### Results for crystals of space group P4/mmm: net spin moment per atom and density of states at the Fermi level

Calculations with r2SCAN in the unnamed plane-wave code have given us the net spin moment per atom and density of states at the Fermi level of 9 crystals of space group P4/mmm, which are set out in the table below. The structures used here were relaxed beforehand with PBEsol.

| crystal | net moment per atom (μB) | DOS at the Fermi level (states/eV per atom) |
|---|---|---|
| VPb2SbO6 | 0.2 | 0.26 |
| Ba2FeHgS4 | 0.4 | 0.26 |
| CoCu4Ru | 0.7 | 0.65 |
| MnCo | 1.3 | 1.12 |
| VPb2AsO6 | 0.1 | 0.19 |
| Mn4Co4CS | 1.9 | 0.68 |
| Ta4CoRu | 0.2 | 0.63 |
| Fe2CoNi | 2.1 | 1.01 |
| Fe4Co4CN | 1.7 | 0.70 |

On the whole, crystals with a higher density of states at the Fermi level also tend to have a larger net spin moment per atom, although the trend is not without exceptions. The comparison between MnCo and Mn4Co4CS runs the other way. Although the density of states at the Fermi level of MnCo is higher, at 1.12 states/eV per atom against 0.68 states/eV per atom, its net spin moment per atom is smaller, at 1.3 μB against 1.9 μB. The density of states at the Fermi level ranges from 0.19 states/eV per atom for VPb2AsO6 up to 1.12 states/eV per atom for MnCo. These results leave open whether every one of the crystals can be produced, since some of them exist only as calculated structures.